Computed density of states near the Fermi level and formation energy for crystals that contain iridium

Listed below are 14 crystals that contain iridium together with their density of states near the Fermi level and formation energy, as calculated with PBE using CP2K. The calculations say nothing about whether these crystals can all be made. Some of them exist only on paper.

```
crystal             DOS within 0.2 eV of the Fermi level (states/eV per atom)  formation energy (eV/atom)
NiPtIr2Si4 (Pm)                                                           0.2                      −0.618
TaIrO4 (Cmmm)                                                             0.2                      −1.846
Al3NiAgIr (P4mm)                                                          0.3                      −0.521
CoIr2Si6 (P-3m1)                                                          0.3                      −0.393
Al5Ir (C2/m)                                                              0.3                      −0.306
CoIrRuSi6 (P3m1)                                                          0.4                      −0.387
NiIrRuSi6 (I4mm)                                                          0.4                      −0.330
Pt2IrMo3Si3 (P3m1)                                                        0.4                      −0.175
Ni2Pt2IrSi4 (P3m1)                                                        0.4                      −0.331
IrW (Pmma)                                                                0.6                      −0.308
Mn6PdIr (P-6m2)                                                           0.8                      −0.023
CdIr3N (Pm-3m)                                                            0.8                       0.591
HgIr3N (Pm-3m)                                                            0.9                       0.777
AuIrMo6 (Pm-3)                                                            1.1                       0.040
```

For most pairs of crystals, the one with the higher density of states near the Fermi level also has the higher formation energy. The comparison of CoIrRuSi6 with Al5Ir departs from the trend: the density of states near the Fermi level is 0.4 states/eV per atom for CoIrRuSi6 and 0.3 states/eV per atom for Al5Ir, but the formation energy is −0.387 eV/atom and −0.306 eV/atom, so CoIrRuSi6 has the lower value. With 0.777 eV/atom, the formation energy of HgIr3N is the highest in the table. That of TaIrO4, −1.846 eV/atom, is the lowest.